All values in the table were calculated with PBEsol using GPAW 26.7.0. They cover the distance to the site's neighbours and change in volume per atom of 16 sulfur-doped crystals.

```
crystal      crystal structure                                                               defect  mean distance to neighbours (Å)  change in volume (%)
SiC                   wurtzite                                            S-doped, cell of 36 atoms                             2.23                   2.8
SiGe                      R-3m                                            S-doped, cell of 32 atoms                             2.49                  −0.3
Al3GaIn3As7                R3m                                            S-doped, cell of 42 atoms                             2.51                   0.2
Ga5InSb4As2               P3m1                                            S-doped, cell of 36 atoms                             2.56                   0.3
Al2PN                      R3m                                            S-doped, cell of 28 atoms                             2.45                   4.4
KI                        Immm  S-doped, −2.25% biaxial strain in the (110) plane, cell of 32 atoms                             3.34                  −0.5
Ge                    P6_3/mmc                                            S-doped, cell of 32 atoms                             2.54                   0.5
Cs3Sb2Cl9                 P321                                            S-doped, cell of 28 atoms                             2.52                  −1.8
CaF2                  fluorite                                            S-doped, cell of 24 atoms                             2.55                   6.8
SrF2                  fluorite                                            S-doped, cell of 24 atoms                             2.69                   6.0
InAs               zinc blende                                            S-doped, cell of 32 atoms                             2.65                   0.4
Cu2ZnSnSe4               I-42m                                            S-doped, cell of 32 atoms                             2.34                  −0.9
SrCuP                 P6_3/mmc                                            S-doped, cell of 24 atoms                             2.43                   0.0
AlN                  rock salt                                            S-doped, cell of 32 atoms                             2.24                   6.2
Si3N4                     P31c                                            S-doped, cell of 28 atoms                             2.18                   2.6
Se                       Pm-3m                                            S-doped, cell of 64 atoms                             2.74                  −0.4
```

Sorting by distance to the site's neighbours leaves the change in volume per atom without a recognizable pattern. S-doped KI marks the upper end of the distance to the site's neighbours range with 3.34 Å, and S-doped Si3N4 the lower end with 2.18 Å.